## Net spin moment per atom, degree of spin polarisation near the Fermi level and formation energy for a set of crystals that contain bismuth

The net spin moment per atom, degree of spin polarisation near the Fermi level and formation energy in this table were calculated for 10 crystals that contain bismuth with PBE. The calculations were run in VASP 6.6.1. The column for mean atomic mass needs no calculation, since it follows from the chemical formula.

```
crystal              net moment per atom (μB)  mean atomic mass (u)  degree of spin polarisation (%)  formation energy (eV/atom)
AlRuBi2O6 (R3)                            0.1                    64                               95                     −1.4642
CeMgBiSb (P4/nmm)                         0.4                   124                               83                     −0.5821
SrCaCrBiSe6 (F-43m)                       0.3                    86                               45                     −0.6042
YbMnCrBi2 (P3m1)                          0.1                   140                               53                     −0.0192
Mn6GaBi (P-6m2)                           1.3                    76                                3                      0.2269
FeRhBiAs (P3m1)                           0.5                   111                               43                      0.0281
Cr2BiP (P-6m2)                            1.5                    86                                4                      0.0723
Mn3Ni3BiP2 (P-6)                          1.0                    68                               11                     −0.2353
Ce2BiO2 (I4/mmm)                          0.2                   104                               85                     −2.6037
Ca2FeMoBi4 (P-4m2)                        0.3                   133                               17                     −0.1017
```

The net spin moment per atom and the degree of spin polarisation near the Fermi level tend to move in opposite directions: a larger net spin moment per atom usually comes with a lower degree of spin polarisation near the Fermi level. CeMgBiSb goes against this trend. Its net spin moment per atom is larger than that of SrCaCrBiSe6, 0.4 μB against 0.3 μB. Yet its degree of spin polarisation near the Fermi level is higher, 83 % against 45 %. The 3 crystals that contain manganese have a mean degree of spin polarisation near the Fermi level of 22 %, and the others one of 53 %.